For 7 crystals of four elements, volume per atom, Fermi velocity, formation energy and density were calculated with r2SCAN in the unnamed code, and the table gives the results.

```
crystal	structure	volume per atom (Å³)	mean Fermi velocity (×10⁵ m/s)	formation energy (eV/atom)	density (g/cm³)
TiCrCN	R3m	9.4	3.72	-0.9418	5.5
CoCuSbP	P3m1	15.6	5.33	-0.0357	7.3
HgPbSeS	P4/mmm	25.3	7.37	-0.3313	8.5
NbAlCoRh	P4mm	13.5	4.66	-0.5404	8.6
ZnPtTeSe	P4/mmm	20.3	10.98	-0.2800	9.5
CdPtTeSe	P4/mmm	22.2	9.93	-0.2757	9.6
GaAuPdSb	P3m1	19.8	8.80	-0.2875	10.4
```

At the ends of the density range stand TiCrCN, with 5.5 g/cm³, and GaAuPdSb, with 10.4 g/cm³. A higher density tends to go with a higher Fermi velocity, though not without exceptions. An exception is GaAuPdSb. Its density, 10.4 g/cm³, is higher than that of ZnPtTeSe, 9.5 g/cm³, but its Fermi velocity, 8.80 ×10⁵ m/s, is lower than the 10.98 ×10⁵ m/s of ZnPtTeSe.